Here we compare formation energy and net spin moment per atom for 13 crystals of space group Immm that contain iron. The values come from calculations with PBE, run in VASP 6.6.1. The calculations do not give the mean atomic mass. It follows directly from the formula.

| crystal | formation energy (eV/atom) | mean atomic mass (u) | net moment per atom (μB) |
|---|---|---|---|
| Ti6Al16Fe7 | −0.374 | 38.27 | 0.127 |
| ZrFeSi2 | −0.715 | 50.81 | 0.028 |
| HfAl6Fe6 | −0.385 | 51.96 | 0.751 |
| YFe10Si2 | −0.247 | 54.12 | 1.548 |
| Y9Fe10Si10 | −0.599 | 56.53 | 0.000 |
| Fe2Ni3 | −0.058 | 57.55 | 1.427 |
| YCr2Fe10 | 0.000 | 57.80 | 1.328 |
| LuFe10Si2 | −0.258 | 60.74 | 1.547 |
| LuV2Fe10 | −0.087 | 64.25 | 1.269 |
| ZrGa6Fe6 | −0.303 | 64.97 | 0.841 |
| Sr3Fe4Ni2Ge6 | −0.353 | 69.29 | 0.000 |
| HfFeSi2 | −0.685 | 72.63 | 0.000 |
| Lu3Fe4Sn4 | −0.238 | 111.19 | 0.798 |

Split the table in two. The 3 crystals that contain lutetium average 1.205 μB in net spin moment per atom, the others 0.605 μB. Look at net spin moment per atom and formation energy side by side. A larger net spin moment per atom usually comes with a higher formation energy. One exception is YFe10Si2 compared with YCr2Fe10. The net spin moment per atom of YFe10Si2 is larger (1.548 μB against 1.328 μB). Its formation energy, −0.247 eV/atom, is still lower than the 0.000 eV/atom of YCr2Fe10.